Here we report the formation energy, density and mean nearest-neighbour distance for 14 crystals of space group C2/m, all calculated with r2SCAN using VASP.

| crystal | formation energy (eV/atom) | density (g/cm³) | mean nearest-neighbour distance (Å) |
|---|---|---|---|
| YScInN3 | -1.3562 | 6.2 | 2.289 |
| Al3WMo2O12 | -2.6842 | 6.0 | 1.882 |
| Cu5Pt | -0.0848 | 11.6 | 2.522 |
| CaV2O6 | -2.8433 | 3.1 | 1.781 |
| YSc2In3N6 | -1.0229 | 6.7 | 2.279 |
| W3Mo5N8 | -0.4242 | 11.8 | 2.159 |
| Ca2PtRhO6 | -1.8844 | 6.9 | 2.072 |
| WP2 | -0.3766 | 9.2 | 2.384 |
| Co2NiIrSi8 | -0.4453 | 6.2 | 2.304 |
| TaNb4As5 | -0.3755 | 8.4 | 2.622 |
| HfTi2N3 | -1.9750 | 8.5 | 2.118 |
| ScBN2 | -1.2897 | 3.7 | 1.646 |
| Mg3CoF8 | -3.4750 | 3.6 | 1.978 |
| Cd2Pb3Te5 | -0.4530 | 7.7 | 3.068 |

ScBN2 shows the smallest mean nearest-neighbour distance (1.646 Å), while Cd2Pb3Te5 shows the largest (3.068 Å). A higher formation energy generally goes with a larger mean nearest-neighbour distance in this table.

Compare WP2 with Cd2Pb3Te5: WP2 has a higher formation energy (-0.3766 eV/atom against -0.4530 eV/atom), and still its mean nearest-neighbour distance is smaller (2.384 Å against 3.068 Å). Nearly equal formation energies (-0.4453 eV/atom for Co2NiIrSi8, -0.4530 eV/atom for Cd2Pb3Te5) go with clearly different mean nearest-neighbour distances (2.304 Å and 3.068 Å). Some of these crystals exist only on paper, and the calculations do not show whether all of them can be made.